## The gap between filled and empty levels and maximum atomic spin moment of point defects in crystals that contain oxygen from calculation

For 8 point defects in crystals that contain oxygen, the gap between filled and empty levels and maximum atomic spin moment listed in the table are results of calculations carried out with Quantum ESPRESSO 7.5 at the HSE06 level. The crystal structures used here had previously been relaxed with PBEsol.

```
crystal	crystal structure	defect	gap between filled and empty levels (eV)	max. spin moment of an atom (μB)
SrO	rock salt	25% Ag	0.00	0.30
TiSiO4	F-43m	Al-doped, cell of 24 atoms	0.00	0.11
CsIO3	R3m	25% Si, −1.6% biaxial strain in the (0001) plane	0.10	0.26
Cs6CuAuO2	P-6m2	O vacancy, cell of 29 atoms	0.43	0.05
ZrHfO4	P-4m2	25% Ta, +1.2% biaxial strain in the (001) plane	0.68	0.36
SiO2	P3_221	16.7% B	0.94	0.28
Ca6PtO8	Fm-3m	Li interstitial, cell of 31 atoms	1.97	0.45
Zr2N2O	Immm	10% V, +3% biaxial strain in the (100) plane	2.56	0.73
```

At one end of the range of maximum atomic spin moments stands Zr2N2O with 10% V with 0.73 μB, at the other the O vacancy in Cs6CuAuO2 with 0.05 μB. On the whole, the maximum atomic spin moment and the gap between filled and empty levels rise together: where the maximum atomic spin moment is larger, the gap between filled and empty levels is usually larger too. One pair that goes against it is SrO with 25% Ag and the O vacancy in Cs6CuAuO2. Although SrO with 25% Ag has the larger maximum atomic spin moment, 0.30 μB compared with 0.05 μB, its gap between filled and empty levels of 0.00 eV is smaller than the 0.43 eV of the O vacancy in Cs6CuAuO2.